The band gap, ionisation energy and electron affinity of films with (010) faces

The table below lists the band gap, ionisation energy and electron affinity of 11 films with (010) faces, all calculated with PBE in GPAW.

| crystal | crystal structure | film | band gap (eV) | ionisation energy (eV) | electron affinity (eV) |
|---|---|---|---|---|---|
| Al3As2P(010) | Imm2 | 12.0 Å | 1.1 | 5.276 | 4.2 |
| Sb4Te5Se(010) | C2/m | 8.5 Å | 0.8 | 4.916 | 4.1 |
| Mg2CdHgTe4(010) | Cm | 11.7 Å | 1.5 | 5.434 | 4.0 |
| Ge2Sn2C(010) | Cm | 5.9 Å | 0.4 | 4.325 | 3.9 |
| Si2Sn(010) | Imm2 | 12.4 Å, H-capped | 0.6 | 4.490 | 3.9 |
| AlGa2N3(010) | Imm2 | 14.3 Å | 2.0 | 5.861 | 3.8 |
| BiSeI(010) | Pnma | 8.4 Å | 1.9 | 5.747 | 3.8 |
| TlAgSe(010) | Pnma | 7.0 Å | 1.1 | 4.745 | 3.6 |
| HfO2(010) | Pca2_1 | 15.1 Å | 3.6 | 7.027 | 3.4 |
| Sc2TiSiO7(010) | Cm | 4.4 Å | 3.1 | 5.292 | 2.2 |
| Cs3ClO(010) | Pnma | 4.5 Å | 1.1 | 2.200 | 1.1 |

For the band gap, the extremes are HfO2(010) (3.6 eV) and Ge2Sn2C(010) (0.4 eV), the former being the largest and the latter the smallest. The band gap and the ionisation energy tend to rise together: a larger band gap mostly goes with a higher ionisation energy. One case running against this is Sc2TiSiO7(010), whose band gap (3.1 eV) exceeds that of BiSeI(010) (1.9 eV) while its ionisation energy (5.292 eV) is lower than that of BiSeI(010) (5.747 eV). Of the crystals in the table, 3 contain oxygen. Their band gap averages 2.6 eV, against 1.2 eV for the others.